A table of maximum atomic spin moments for crystals of three elements

For 14 crystals of three elements, the maximum atomic spin moments were calculated with r2SCAN. The calculations were done in the unnamed plane-wave code. The table shows the results. Unlike the other values, the mean atomic mass is not a result of the calculations. It is taken from the formula.

```
crystal,mean atomic mass (u),max. spin moment of an atom (μB)
TiCoF6 (P4/mmm),27.6,2.6
ScFeO3 (R-3c),29.8,3.9
CeB3C3 (R3m),29.8,0.7
MgRuO3 (R3c),34.7,1.1
MnCu2N2 (P-3m1),42.0,2.6
K2IrF6 (P-3m1),42.7,0.5
CrAgO2 (C2/m),48.0,2.4
In2NiS4 (spinel),59.5,1.3
DyTaO4 (P2/c),67.9,4.9
Ni3Ag4Mo (R3m),87.9,0.8
MnPt6O8 (Fm-3m),90.2,2.8
Co3PtRh2 (Cm),96.3,2.2
Hf3VCo4 (Im-3m),102.8,1.7
CoRu5Sn6 (C2/m),106.4,1.9
```

DyTaO4 has a maximum atomic spin moment of 4.9 μB. This is the largest maximum atomic spin moment in the table. K2IrF6 has the smallest maximum atomic spin moment, at 0.5 μB. The mean atomic mass does not show a clear connection to the maximum atomic spin moment here.

The mean maximum atomic spin moment differs between two groups. It is 3.0 μB for the 5 crystals that contain oxygen. It is 1.6 μB for the others. The mean atomic mass of MnCu2N2 (42.0 u) is almost equal to that of K2IrF6 (42.7 u). Yet the maximum atomic spin moment differs clearly, with 2.6 μB for MnCu2N2 and 0.5 μB for K2IrF6.